The table below lists the volume per atom, density and minimum direct gap of 12 crystals that contain fluorine, calculated with PBEsol in ABINIT.

```
crystal           structure  volume per atom (Å³)  density (g/cm³)  minimum direct gap (eV)
LiF             zinc blende                10.082              2.1                      7.6
LiF               CsCl type                 8.059              2.7                      8.4
KAuF4                I4/mcm                17.239              5.0                      2.4
ScF3              ReO3 type                16.206              2.6                      6.8
Cs2HgF4              I4/mmm                21.996              5.8                      3.4
Cs2MgH2F2            I4/mmm                18.557              4.2                      3.6
KBrF4                I4/mcm                17.744              3.0                      3.2
Cs2YAgF6              Fm-3m                19.332              5.0                      3.4
AlF3                   R-3c                11.199              3.1                      7.7
BaZnF4               Cmc2_1                14.840              5.2                      4.6
Sr2YTaF12              C222                13.930              5.0                      4.6
TlSnF3     cubic perovskite                19.903              6.3                      1.5
```

As a tendency, a crystal with a larger minimum direct gap has a smaller volume per atom. Not every pair fits. Take Cs2HgF4 (minimum direct gap 3.4 eV, volume per atom 21.996 Å³) and KAuF4 (minimum direct gap 2.4 eV, volume per atom 17.239 Å³): Cs2HgF4 has the larger minimum direct gap, yet its volume per atom is larger.